For 20 crystals that contain tin, the mean nearest-neighbour distance, Debye temperature, elastic constant C12 and estimated Vickers hardness below were calculated with MACE-MPA-0 in MACE.

| crystal | structure | mean nearest-neighbour distance (Å) | elastic Debye temperature (K) | C12 (GPa) | estimated Vickers hardness (GPa) |
|---|---|---|---|---|---|
| Ge3Sn | P-4m2 | 2.5371 | 244.4 | 31 | 3.8 |
| Si2Ge3Sn | I-4m2 | 2.4631 | 287.4 | 36 | 4.3 |
| SiGeSn2 | P-4m2 | 2.6141 | 238.3 | 38 | 3.6 |
| Si2GeSn | P-4m2 | 2.4834 | 306.6 | 40 | 4.5 |
| Si3Sn5 | P3m1 | 2.6080 | 202.1 | 43 | 2.5 |
| Ge4Sn | R3m | 2.5086 | 265.6 | 43 | 4.4 |
| SiGe7Sn2 | R3m | 2.4883 | 270.4 | 45 | 4.4 |
| GeSn2C | P-4m2 | 2.3571 | 250.6 | 46 | 4.0 |
| Si5Ge3Sn2 | R3m | 2.4523 | 320.6 | 49 | 4.8 |
| Si8Ge3Sn | P3m1 | 2.4115 | 404.0 | 51 | 6.2 |
| Si6GeSn | R3m | 2.4167 | 398.6 | 52 | 5.8 |
| Si7Sn5 | P3m1 | 2.5036 | 283.7 | 53 | 4.0 |
| Si9Sn5 | R3m | 2.4959 | 300.7 | 55 | 4.2 |
| Si6GeSn | P-42m | 2.4232 | 400.4 | 58 | 5.8 |
| Si2Ge2SnC | P3m1 | 2.2034 | 335.5 | 64 | 5.2 |
| Si3Ge2Sn2C3 | P3m1 | 2.0855 | 353.9 | 81 | 5.5 |
| Si5SnC6 | R3 | 1.9212 | 843.5 | 111 | 20.2 |
| Si7SnC8 | P3m1 | 1.9109 | 893.9 | 121 | 21.2 |
| SiSn2N4 | spinel | 1.9307 | 629.6 | 123 | 18.5 |
| SnC7 | P-43m | 1.6831 | 792.2 | 164 | 18.5 |

As a tendency, the Debye temperature is higher where the estimated Vickers hardness is higher. Ge4Sn breaks this tendency: its estimated Vickers hardness is higher than that of Si9Sn5 (4.4 GPa against 4.2 GPa), yet its Debye temperature is lower (265.6 K against 300.7 K). At 21.2 GPa, the estimated Vickers hardness of Si7SnC8 is the highest. At 2.5 GPa, that of Si3Sn5 is the lowest. For the 13 crystals that contain germanium, the mean estimated Vickers hardness is 4.8 GPa. For the rest it is 12.7 GPa.